# Sheets that contain sulfur compared by band gap and interlayer binding energy

Here 9 sheets that contain sulfur are set side by side by their band gap and interlayer binding energy. Every value was computed with PBE+D3(BJ) using GPAW.

| crystal | form | band gap (eV) | binding energy of the two layers (J/m²) |
|---|---|---|---|
| ZrS2 | parallel, S over S | 1.0 | 0.268 |
| SnS2 | turned 180°, S over S | 1.5 | 0.184 |
| SiSeS | parallel, Se over S | 0.3 | 0.235 |
| Bi2Se2S | parallel, Se over Bi | 0.6 | 0.337 |
| PtSeS | parallel, S over Se | 0.9 | 0.285 |
| Pt2TeS | parallel, S over Pt | 0.0 | 0.684 |
| TiS2 | parallel, S over Ti | 0.0 | 0.420 |
| GaInSeS | parallel, S over a hollow | 1.3 | 0.292 |
| ScInTe2S | turned 180°, S over In | 0.0 | 0.353 |

Broadly speaking, a higher interlayer binding energy goes hand in hand with a smaller band gap in this table. The trend does not always hold. GaInSeS has a higher interlayer binding energy than SiSeS (0.292 J/m² against 0.235 J/m²), yet its band gap is larger: 1.3 eV compared with 0.3 eV.